# Mean nearest-neighbour distance, maximum zone-centre phonon frequency without LO shift, shear modulus and formation energy for a set of crystals of space group Pmm2

The table below lists mean nearest-neighbour distance, maximum zone-centre phonon frequency without LO shift, shear modulus and formation energy for 18 crystals of space group Pmm2, all calculated at the PET-OMat-S level with UPET.

```
crystal	mean nearest-neighbour distance (Å)	max. phonon at Γ, no LO shift (cm⁻¹)	shear modulus (GPa)	formation energy (eV/atom)
Ta3NbC4	2.2704	663	114.0	-0.206
TaVN2	2.1459	622	223.4	-1.172
VMoN2	2.1139	607	196.9	-0.850
TaNbN2	2.2304	569	219.9	-1.174
Al3Ga3Sb4As2	2.6046	338	31.4	-0.206
Nb3Al3Ru2	2.6783	336	63.9	-0.327
Nb3AlPtMo3	2.6011	318	76.9	-0.264
Mg2ScTa	2.9512	305	29.4	0.249
Sr2Cu2SiGe	2.6933	295	24.2	-0.371
AlInBiAs	2.6482	293	20.8	-0.089
SiSn2Pb	2.7435	289	18.6	0.226
MnFe2Ni8Pt	2.5032	273	93.5	-0.130
Ga3InSbAs3	2.5478	244	29.9	-0.233
NiCuIrRu	2.5613	241	110.2	0.077
CoNi3PdPt3	2.5987	239	81.6	-0.064
TaNbCoRu5	2.7030	209	112.7	-0.142
ScHf2V	2.9848	202	21.1	0.221
Zn3Ag3Ge2	2.7965	166	11.6	0.082
```

In general, the formation energy is higher where the mean nearest-neighbour distance is larger, with some exceptions. The trend does not hold for Sr2Cu2SiGe and MnFe2Ni8Pt. Although Sr2Cu2SiGe has the larger mean nearest-neighbour distance (2.6933 Å against 2.5032 Å), its formation energy is lower: -0.371 eV/atom against -0.130 eV/atom. Of the crystals listed, 3 contain nitrogen. Their mean formation energy is -1.065 eV/atom, while the remaining ones average -0.078 eV/atom. For formation energy, the range runs from -1.174 eV/atom for TaNbN2 up to 0.249 eV/atom for Mg2ScTa.